**Computed maximum gap near the Fermi level, maximum atomic spin moment, change in volume per atom and distance to the site's neighbours of lithium-doped crystals**

Here are the maximum gap near the Fermi level, maximum atomic spin moment, change in volume per atom and distance to the site's neighbours for 17 lithium-doped crystals. All values were calculated with r2SCAN, using the unnamed code.

| crystal | crystal structure | defect | max. gap near the Fermi level (eV) | max. spin moment of an atom (μB) | change in volume (%) | mean distance to neighbours (Å) |
|---|---|---|---|---|---|---|
| MgO2 | Pa-3 | Li-doped, cell of 48 atoms | 4.47 | 0.07 | -0.1 | 2.105 |
| MgTiO3 | R-3 | Li-doped, cell of 40 atoms | 3.95 | 0.08 | 0.2 | 2.163 |
| Mg2ZnO3 | P2/m | Li-doped, cell of 48 atoms | 3.75 | 0.09 | -0.7 | 2.154 |
| ZnAlGaO4 | Imma | Li-doped, cell of 28 atoms | 4.21 | 0.12 | -0.6 | 1.968 |
| MgSnO3 | R-3 | Li-doped, cell of 40 atoms | 3.51 | 0.14 | 0.3 | 2.220 |
| ZnSiN2 | I-42d | Li-doped, cell of 32 atoms | 3.76 | 0.14 | -0.1 | 2.073 |
| MgS | P6_3mc | Li-doped, cell of 48 atoms | 3.91 | 0.17 | -0.1 | 2.461 |
| InGaZnO4 | R3m | Li-doped, cell of 49 atoms | 1.91 | 0.24 | -0.3 | 2.048 |
| GaN | zinc blende | Li-doped, cell of 32 atoms | 2.00 | 0.29 | 0.4 | 2.061 |
| AlN | zinc blende | Li-doped, cell of 54 atoms | 3.16 | 0.32 | 0.6 | 2.054 |
| SiC | wurtzite | Li-doped, cell of 72 atoms | 1.60 | 0.36 | 0.7 | 2.093 |
| GeO2 | rutile | Li-doped, cell of 24 atoms | 2.35 | 0.37 | 1.4 | 1.968 |
| In2O3 | R-3c | Li-doped, cell of 30 atoms | 1.73 | 0.37 | -0.5 | 2.221 |
| Si3N4 | P6_3/m | Li-doped, cell of 42 atoms | 4.10 | 0.57 | 1.6 | 1.889 |
| Ge3N4 | P6_3/m | Li-doped, cell of 42 atoms | 1.50 | 0.63 | 1.0 | 1.911 |
| GeNi2O4 | spinel | Li-doped, cell of 28 atoms | 1.53 | 1.65 | -1.6 | 2.067 |
| La2MgMnO6 | R-3 | Li-doped, cell of 40 atoms | 2.71 | 2.53 | -0.7 | 2.038 |

The smallest maximum atomic spin moment belongs to Li-doped MgO2, at 0.07 μB. The largest belongs to Li-doped La2MgMnO6, at 2.53 μB. On the whole, the maximum atomic spin moment tends to be smaller where the maximum gap near the Fermi level is larger. Compare Li-doped Si3N4 and Li-doped InGaZnO4: the maximum gap near the Fermi level is larger for Li-doped Si3N4 (4.10 eV, against 1.91 eV), but the maximum atomic spin moment is larger (0.57 μB, against 0.24 μB).